**Calculated defect formation energy, outward shift of the neighbours and maximum shift of a host atom for a set of point defects in crystals that contain nitrogen**

We report the defect formation energy, outward shift of the neighbours and maximum shift of a host atom of 11 point defects in crystals that contain nitrogen. All values were obtained from MACE-MPA-0 calculations performed with MACE.

```
crystal,crystal structure,defect,defect formation energy (eV),mean outward shift of neighbours (Å),max. shift of a host atom (Å)
Si2GeN4,Imma,"Si vacancy (6-fold site), cell of 27 atoms",8.3,0.199,0.2
Zr2HfN3,Cmcm,"N vacancy (next to 3 Hf and 3 Zr), cell of 23 atoms",3.2,0.027,0.1
YSc4N5,R-3m,"N vacancy (site 2 of 3), cell of 29 atoms",3.0,0.144,0.2
YScAlGaN4,Pm,"N vacancy (next to 2 Ga, 1 Sc and 1 Y), cell of 31 atoms",2.5,0.045,0.2
Ti2Mo2CN,I-4m2,"Mo vacancy, cell of 29 atoms",2.4,0.000,0.2
Nb4CN2,I-4m2,"Nb vacancy (5-fold site), cell of 34 atoms",2.3,0.010,0.1
Si3Ge3N8,Cc,"Ge-on-Si antisite (site 1 of 3), cell of 28 atoms",2.3,0.084,0.1
TaMoN2,P-3m1,"N vacancy, cell of 35 atoms",2.0,-0.050,0.1
ScGaIn4N6,C2/m,"N vacancy (next to 1 Ga, 3 In and 2 Sc), cell of 23 atoms",1.8,0.011,0.1
Y3Sc2AlN6,P3m1,"Sc-on-Y antisite (site 2 of 3), cell of 36 atoms",-0.5,-0.071,0.1
GaAlN2,P3m1,"Al-on-Ga antisite (site 1 of 2), cell of 32 atoms",-1.9,-0.046,0.1
```

The highest defect formation energy in the table, 8.3 eV, belongs to the Si vacancy in Si2GeN4, and the lowest, -1.9 eV, to the Al-on-Ga antisite in GaAlN2. With some exceptions, the crystals with a larger outward shift of the neighbours also show a higher defect formation energy. This tendency is not without exceptions. Although the Ge-on-Si antisite in Si3Ge3N8 has the larger outward shift of the neighbours (0.084 Å against 0.027 Å for the N vacancy in Zr2HfN3), its defect formation energy of 2.3 eV is lower than that of the N vacancy in Zr2HfN3, 3.2 eV. Crystals that contain aluminium, 3 in number, show a mean defect formation energy of 0.0 eV, whereas the others show a mean of 3.2 eV.

The defects considered are neutral. Their energies are given for atoms exchanged with the pure elements.